The following table gives calculated band gap and mean nearest-neighbour distance for 17 crystals that contain potassium. The calculations used LDA and were carried out in the unnamed code. Do not count the mean atomic mass among the computed results. It is fixed by the formula. Expect band gaps from LDA to be smaller than measured values in most cases.

```
crystal                   band gap (eV)  mean atomic mass (u)  mean nearest-neighbour distance (Å)
KNbO3 (R3m)                         2.0                    36                               2.0711
KNbO3 (P4mm)                        1.6                    36                               2.0903
K3Sb (Fm-3m)                        1.0                    60                               3.5463
KNaTaNbO6 (R3)                      2.3                    43                               2.0576
K2Ga3 (I4/mmm)                      0.2                    57                               2.8040
K2TaNbO6 (I4mm)                     1.8                    45                               2.1151
K3NaGa6 (I4mm)                      0.4                    56                               2.7824
Rb2KNb3O9 (P3m1)                    2.1                    42                               2.0725
K2PdC2 (P-3m1)                      1.4                    42                               2.0608
K2TaNbO6 (P4/mmm)                   1.6                    45                               2.1389
CsK4 (C2/m)                         0.0                    58                               4.3451
KLiTaNbO6 (R3)                      2.8                    42                               1.9888
KNaGa3 (I4/mmm)                     0.0                    54                               2.7619
KNa3Ga6 (I4mm)                      0.0                    53                               2.7233
KAu5 (P6/mmm)                       0.0                   171                               2.8279
KTiSeS (Pmm2)                       0.0                    49                               2.5029
KCdF3 (cubic perovskite)            2.8                    42                               2.3304
```

The mean nearest-neighbour distance spans a range from 1.9888 Å for KLiTaNbO6 up to 4.3451 Å for CsK4. Sorting by mean nearest-neighbour distance and by mean atomic mass gives broadly similar orders, since crystals with a larger mean nearest-neighbour distance tend to have a higher mean atomic mass. KNbO3 (P4mm) and KNaTaNbO6 go against this tendency. The mean nearest-neighbour distance of KNbO3 (P4mm) (2.0903 Å) is larger than that of KNaTaNbO6 (2.0576 Å), yet its mean atomic mass (36 u) is lower than the mean atomic mass of KNaTaNbO6 (43 u). With almost equal mean nearest-neighbour distance, 2.7824 Å for K3NaGa6 and 2.8279 Å for KAu5, the two crystals still differ clearly in mean atomic mass, at 56 u and 171 u.